The table below gives the volume per atom, formation energy and density of 9 crystals of three elements, as calculated with MACE-MPA-0 in MACE.

| crystal | structure | volume per atom (Å³) | formation energy (eV/atom) | density (g/cm³) |
|---|---|---|---|---|
| Hf2SiN4 | Cc | 11.68 | -1.3744 | 8.955 |
| Zr4TaC5 | I4/mmm | 12.73 | -0.8412 | 7.902 |
| Co2NiCu | P4/mmm | 11.23 | 0.1082 | 8.880 |
| ScInS2 | R3m | 22.88 | -1.3025 | 4.063 |
| CoNiSi2 | P4/mmm | 10.77 | -0.3586 | 6.698 |
| Cs3BiCl6 | Fm-3m | 42.85 | -1.7319 | 3.179 |
| Ti8CN3 | C222 | 12.96 | -1.1557 | 4.665 |
| CuAg2Sn | P3m1 | 18.85 | 0.1455 | 8.767 |
| MgZnSe2 | P6_3mc | 25.50 | -0.9813 | 4.032 |

Of all crystals listed, Hf2SiN4 has the highest density, at 8.955 g/cm³, and Cs3BiCl6 the lowest, at 3.179 g/cm³. A tendency can be seen for the density to be lower where the volume per atom is larger. An exception is seen with Hf2SiN4 and CoNiSi2: Hf2SiN4 has the larger volume per atom (11.68 Å³ against 10.77 Å³), yet its density (8.955 g/cm³) is higher than that of CoNiSi2 (6.698 g/cm³). The higher density of Hf2SiN4 compared with CoNiSi2 is explained by the mean atomic mass, which is 63 u for Hf2SiN4 and 43 u for CoNiSi2. Since density is mean atomic mass over volume per atom, this more than makes up for the larger volume per atom of Hf2SiN4. Similar values of volume per atom, 12.73 Å³ for Zr4TaC5 and 12.96 Å³ for Ti8CN3, go here with clearly different densities: 7.902 g/cm³ and 4.665 g/cm³.